## Crystals of space group Cmcm: Fermi velocity and density of states near the Fermi level

The table lists Fermi velocity and density of states near the Fermi level for 6 crystals of space group Cmcm, all calculated with LDA (VWN) in FLEUR. Relaxation of the structures was done separately, with PBEsol, ahead of these runs.

```
crystal  mean Fermi velocity (×10⁵ m/s)  DOS within 0.2 eV of the Fermi level (states/eV per atom)
ScCu                              2.562                                                       0.83
AuBr                              3.718                                                       0.21
VB                                3.898                                                       0.30
Pt                                3.954                                                       1.77
MoB                               5.736                                                       0.45
WB                                6.554                                                       0.40
```

Knowing the Fermi velocity of a crystal here says little about its density of states near the Fermi level.